## Table of substitution energy and density of states near the Fermi level for point defects in crystals that contain hafnium

All values in the table were calculated with PBE+D3(BJ) in VASP and give the substitution energy and density of states near the Fermi level of 15 point defects in crystals that contain hafnium.

```json
[
  {"crystal": "HfSn3Se8", "crystal structure": "P2/m", "defect": "S-doped, cell of 24 atoms", "substitution energy (eV)": -0.210, "DOS within 0.4 eV of the Fermi level (states/eV per atom)": 0.141},
  {"crystal": "HfTaTe2Se2", "crystal structure": "Pm", "defect": "Br-doped, cell of 24 atoms", "substitution energy (eV)": -0.044, "DOS within 0.4 eV of the Fermi level (states/eV per atom)": 0.415},
  {"crystal": "HfTeS", "crystal structure": "P3m1", "defect": "Cl-doped, cell of 27 atoms", "substitution energy (eV)": 0.282, "DOS within 0.4 eV of the Fermi level (states/eV per atom)": 0.265},
  {"crystal": "Hf2Te2SeS", "crystal structure": "P3m1", "defect": "La-doped, cell of 36 atoms", "substitution energy (eV)": 0.339, "DOS within 0.4 eV of the Fermi level (states/eV per atom)": 0.229},
  {"crystal": "HfTiTe2Se2", "crystal structure": "P3m1", "defect": "Sb-doped, cell of 24 atoms", "substitution energy (eV)": 1.085, "DOS within 0.4 eV of the Fermi level (states/eV per atom)": 0.396},
  {"crystal": "Hf2TeSe2S", "crystal structure": "P3m1", "defect": "Sb-doped, cell of 24 atoms", "substitution energy (eV)": 1.236, "DOS within 0.4 eV of the Fermi level (states/eV per atom)": 0.482},
  {"crystal": "Hf2Te3Se", "crystal structure": "P3m1", "defect": "P-doped, cell of 24 atoms", "substitution energy (eV)": 1.245, "DOS within 0.4 eV of the Fermi level (states/eV per atom)": 0.408},
  {"crystal": "HfVS4", "crystal structure": "P-3m1", "defect": "Nb-doped, cell of 24 atoms", "substitution energy (eV)": 1.491, "DOS within 0.4 eV of the Fermi level (states/eV per atom)": 0.461},
  {"crystal": "ZrHf2Te3Se3", "crystal structure": "P3m1", "defect": "Ta-doped, cell of 36 atoms", "substitution energy (eV)": 1.805, "DOS within 0.4 eV of the Fermi level (states/eV per atom)": 0.279},
  {"crystal": "HfTaSe4", "crystal structure": "P-6m2", "defect": "As-doped, cell of 24 atoms", "substitution energy (eV)": 2.082, "DOS within 0.4 eV of the Fermi level (states/eV per atom)": 0.534},
  {"crystal": "HfTiSe2S2", "crystal structure": "Pm", "defect": "P-doped, cell of 24 atoms", "substitution energy (eV)": 2.221, "DOS within 0.4 eV of the Fermi level (states/eV per atom)": 0.221},
  {"crystal": "HfNbS4", "crystal structure": "P2/m", "defect": "Sb-doped, cell of 24 atoms", "substitution energy (eV)": 2.478, "DOS within 0.4 eV of the Fermi level (states/eV per atom)": 0.273},
  {"crystal": "HfTiTe4", "crystal structure": "P-3m1", "defect": "Bi-doped, cell of 24 atoms", "substitution energy (eV)": 3.140, "DOS within 0.4 eV of the Fermi level (states/eV per atom)": 0.463},
  {"crystal": "HfTi4Se10", "crystal structure": "P-3m1", "defect": "Sb-doped, cell of 45 atoms", "substitution energy (eV)": 3.312, "DOS within 0.4 eV of the Fermi level (states/eV per atom)": 0.317},
  {"crystal": "ZrHfTiSe6", "crystal structure": "P3m1", "defect": "Sb-doped, cell of 36 atoms", "substitution energy (eV)": 4.109, "DOS within 0.4 eV of the Fermi level (states/eV per atom)": 0.275}
]
```

For these crystals, density of states near the Fermi level and substitution energy are not clearly related. The density of states near the Fermi level is highest for As-doped HfTaSe4 (0.534 states/eV per atom) and lowest for S-doped HfSn3Se8 (0.141 states/eV per atom). For Ta-doped ZrHf2Te3Se3 and Sb-doped ZrHfTiSe6, the density of states near the Fermi level is almost the same (0.279 states/eV per atom, 0.275 states/eV per atom), while the substitution energy differs clearly (1.805 eV, 4.109 eV).